### Mean nearest-neighbour distance and band gap of crystals that contain silicon

Calculations with HSE06+D3, performed in VASP, provide the mean nearest-neighbour distance and band gap of the 13 crystals that contain silicon gathered in the following table. The mean atomic mass is not a result of the calculations but follows directly from the chemical formula.

```
crystal,mean atomic mass (u),mean nearest-neighbour distance (Å),band gap (eV)
SiSbTe3 (R-3),106.53,2.58,1.00
InSiTe3 (P-31m),105.14,2.56,1.04
ScSiTe3 (P-31m),91.17,2.55,1.24
SiTe2 (C2/c),94.43,2.51,1.38
SiTe2 (Ibam),94.43,2.51,1.14
SiTe2 (P2_1/c),94.43,2.51,1.59
SiSe2 (CdI2 type),62.01,2.44,1.13
SiSeS (P2/m),46.37,2.34,1.28
Si2SeS3 (P-3m1),38.55,2.32,1.81
SiTeS (Ima2),62.58,2.26,2.11
ScSiS3 (P-31m),33.84,2.23,1.99
SiS (Cmc2_1),30.07,2.14,0.86
SiH3F (P2_1/c),10.02,1.50,7.61
```

Crystals with a larger mean nearest-neighbour distance tend to have a higher mean atomic mass as well. Not every pair follows this pattern. Although ScSiTe3 has a larger mean nearest-neighbour distance than SiTe2 (C2/c), 2.55 Å versus 2.51 Å, its mean atomic mass of 91.17 u is lower than that of SiTe2 (C2/c), which is 94.43 u. Another exception is found in SiSeS and SiTeS. Here SiSeS has the larger mean nearest-neighbour distance, 2.34 Å against 2.26 Å for SiTeS, while its mean atomic mass of 46.37 u is lower than that of SiTeS, which is 62.58 u. Among these crystals, SiSbTe3 has the largest mean nearest-neighbour distance, at 2.58 Å, while SiH3F has the smallest, at 1.50 Å.